The table lists density and volume per atom for 16 crystals that contain boron, calculated with revPBE+D3(BJ) in VASP. The mean atomic mass is derived from the composition alone, not from the calculations.

\begin{tabular}{lrrr}
\hline
crystal & density (g/cm³) & mean atomic mass (u) & volume per atom (Å³) \\
\hline
BN (P6\_3/mmc) & 2.4 & 12.41 & 8.5 \\
BN (R3m) & 2.4 & 12.41 & 8.4 \\
MgB2 (P6/mmm) & 2.8 & 15.31 & 9.1 \\
CaB2 (P6/mmm) & 2.9 & 20.57 & 11.7 \\
BP (wurtzite) & 3.1 & 20.89 & 11.2 \\
BP (zinc blende) & 3.1 & 20.89 & 11.2 \\
BN (wurtzite) & 3.5 & 12.41 & 5.9 \\
BN (zinc blende) & 3.5 & 12.41 & 5.8 \\
TiB2 (P6/mmm) & 4.7 & 23.16 & 8.2 \\
BAs (Pmmm) & 5.0 & 42.87 & 14.4 \\
BAs (zinc blende) & 5.3 & 42.87 & 13.4 \\
BAs (P4/mmm) & 5.8 & 42.87 & 12.3 \\
ZrB (rock salt) & 6.0 & 51.02 & 14.2 \\
ZrB2 (P6/mmm) & 6.3 & 37.61 & 9.9 \\
HfB (rock salt) & 11.5 & 94.65 & 13.7 \\
HfB2 (P6/mmm) & 11.5 & 66.70 & 9.6 \\
\hline
\end{tabular}

The density and the mean atomic mass tend to increase together across the table. The trend breaks for BN (wurtzite) and CaB2. Although the density of BN (wurtzite) is higher, at 3.5 g/cm³ against 2.9 g/cm³, its mean atomic mass of 12.41 u is lower than the 20.57 u of CaB2. CaB2 has the heavier atoms but is the less dense of the two. Its atoms take up more room: 11.7 Å³ per atom against 5.9 Å³ for BN (wurtzite). Density is mean atomic mass over volume per atom, so the larger volume outweighs the extra mass. Mean density: 3.0 g/cm³ for the 4 entries that contain nitrogen, 5.7 g/cm³ for the rest. Going down the group, the density follows no single direction: BN (zinc blende) 3.5 g/cm³, BP (zinc blende) 3.1 g/cm³, BAs (zinc blende) 5.3 g/cm³.